Survey of maximum shift of a host atom, defect formation energy and gap between filled and empty levels across point defects in crystals that contain tellurium

The table below lists the maximum shift of a host atom, defect formation energy and gap between filled and empty levels of 10 point defects in crystals that contain tellurium, calculated with PBEsol in VASP.

```
crystal,crystal structure,defect,max. shift of a host atom (Å),defect formation energy (eV),gap between filled and empty levels (eV)
BiSb3Te3Se3,–,"Se-on-Sb antisite (next to 3 Se and 3 Te), sheet, cell of 20 atoms",0.82,1.187,0.00
ZnHgTeSe,R3m,"Te-on-Se antisite, cell of 28 atoms",0.17,0.346,0.00
Hg2TeSe,R3m,"Hg vacancy (next to 3 Se and 1 Te), cell of 27 atoms",0.31,1.581,0.00
Hf4Te4SeS3,–,"Se-on-Te antisite (site 1 of 2), sheet, cell of 36 atoms",0.04,-0.790,0.00
Hg3Te2Se,P3m1,"Hg-on-Te antisite (site 2 of 2), cell of 24 atoms",0.32,1.347,0.02
Sb4Te5Se,C2/m,"Se-on-Te antisite (site 1 of 3), cell of 30 atoms",0.06,-0.126,0.06
BiSbTe2Se,Cm,"Sb-on-Bi antisite (next to 2 Se and 4 Te), cell of 30 atoms",0.10,0.247,0.14
Cd2TeS,P-4m2,"S-on-Te antisite, cell of 32 atoms",0.21,-0.510,0.42
MgZnTe2,P3m1,"Te vacancy (next to 3 Mg and 1 Zn), cell of 35 atoms",0.61,2.885,1.14
ZnCdTe2,P-4m2,"Te vacancy, cell of 31 atoms",0.85,2.382,1.32
```

The Te vacancy in MgZnTe2 shows the highest defect formation energy in the set, 2.885 eV, while the lowest defect formation energy, -0.790 eV, is found for the Se-on-Te antisite in Hf4Te4SeS3. On the whole, a higher defect formation energy is accompanied by a larger maximum shift of a host atom. One departure from the trend concerns the Hg vacancy in Hg2TeSe and the Se-on-Sb antisite in BiSb3Te3Se3. With 1.581 eV against 1.187 eV, the Hg vacancy in Hg2TeSe has the higher defect formation energy, but its maximum shift of a host atom (0.31 Å) is smaller than that of the Se-on-Sb antisite in BiSb3Te3Se3 (0.82 Å). The 3 crystals that contain zinc have a mean defect formation energy of 1.871 eV, compared with 0.419 eV for the remaining ones. All defects are taken as neutral. Their energies are given for atoms exchanged with the pure elements.